The Poisson's ratio and minimum direct gap of crystals that contain caesium

The Poisson's ratio and minimum direct gap of 10 crystals that contain caesium are shown below. They were computed with GPAW 26.7.0 at the PBEsol level.

```json
[
  {"crystal": "Cs2TeCl6", "structure": "Fm-3m", "Poisson's ratio": 0.2655, "minimum direct gap (eV)": 2.773},
  {"crystal": "Cs2PtI6", "structure": "Fm-3m", "Poisson's ratio": 0.2702, "minimum direct gap (eV)": 0.359},
  {"crystal": "CsNaGeCl6", "structure": "F-43m", "Poisson's ratio": 0.2962, "minimum direct gap (eV)": 1.461},
  {"crystal": "CsGeI2Cl", "structure": "P4/mmm", "Poisson's ratio": 0.2612, "minimum direct gap (eV)": 0.227},
  {"crystal": "CsRbAgSbCl6", "structure": "F-43m", "Poisson's ratio": 0.3505, "minimum direct gap (eV)": 2.246},
  {"crystal": "CsGeCl3", "structure": "cubic perovskite", "Poisson's ratio": 0.2709, "minimum direct gap (eV)": 0.536},
  {"crystal": "Cs2GaInSe4", "structure": "I-42m", "Poisson's ratio": 0.2775, "minimum direct gap (eV)": 1.879},
  {"crystal": "CsBr", "structure": "rock salt", "Poisson's ratio": 0.3029, "minimum direct gap (eV)": 4.328},
  {"crystal": "Cs2NaAlCl6", "structure": "Fm-3m", "Poisson's ratio": 0.2554, "minimum direct gap (eV)": 4.077},
  {"crystal": "CsKZnSe2", "structure": "P-4m2", "Poisson's ratio": 0.3959, "minimum direct gap (eV)": 1.081}
]
```

The Poisson's ratio ranges from 0.2554 for Cs2NaAlCl6 to 0.3959 for CsKZnSe2. Knowing the Poisson's ratio of a crystal in this table says little about its minimum direct gap. With a Poisson's ratio of 0.2655, Cs2TeCl6 is close to CsGeI2Cl at 0.2612. Yet the minimum direct gap of Cs2TeCl6 is 2.773 eV, against 0.227 eV for CsGeI2Cl.